Below, 11 crystals that contain iodine are listed together with their formation energy, minimum optical phonon frequency, maximum zone-centre phonon frequency without LO shift and density, which were obtained from PET-MAD-S 1.6 calculations in UPET 0.3.1.

| crystal | structure | formation energy (eV/atom) | min. optical phonon at Γ (cm⁻¹) | max. phonon at Γ, no LO shift (cm⁻¹) | density (g/cm³) |
|---|---|---|---|---|---|
| Ge4P2IBr | Cm | 0.05 | -108.3 | 282.1 | 4.9 |
| Y2PICl2 | Pmmm | -1.85 | -89.0 | 248.2 | 3.8 |
| Al4Se2SI | Cm | -0.39 | -79.9 | 518.1 | 2.9 |
| Na3ScI4F2 | I4/mmm | -2.09 | -71.9 | 552.4 | 2.5 |
| Ge4As2IBr | Cm | 0.03 | -66.7 | 187.7 | 5.4 |
| K6I3N | Fm-3m | -0.93 | -54.0 | 307.0 | 2.4 |
| Cs2GaTlI3F3 | R3m | -1.63 | -41.7 | 353.1 | 4.7 |
| Na3AuI4 | R-3m | -1.15 | -33.3 | 179.8 | 5.1 |
| MgInS2I | P2/m | -0.88 | 36.2 | 354.2 | 4.1 |
| Ge4Sb2IBr | Cm | 0.06 | 44.2 | 171.0 | 5.5 |
| Na6ICl5 | Cmmm | -1.99 | 47.1 | 254.4 | 2.5 |

Where the maximum zone-centre phonon frequency without LO shift is higher, the density is mostly lower. Against the trend, a higher maximum zone-centre phonon frequency without LO shift is found for MgInS2I than for Na6ICl5 (354.2 cm⁻¹ and 254.4 cm⁻¹), whereas the density of MgInS2I is higher: 4.1 g/cm³, compared with 2.5 g/cm³.

Al4Se2SI and K6I3N also depart from the tendency. Although a higher maximum zone-centre phonon frequency without LO shift is obtained for Al4Se2SI (518.1 cm⁻¹, compared with 307.0 cm⁻¹ for K6I3N), its density of 2.9 g/cm³ is higher than the 2.4 g/cm³ found for K6I3N. The 3 crystals that contain germanium have a mean maximum zone-centre phonon frequency without LO shift of 213.6 cm⁻¹. For the others, the mean is 345.9 cm⁻¹.

Where a phonon frequency in the table is negative, it is imaginary, and the structure is thereby shown not to be stable in this form.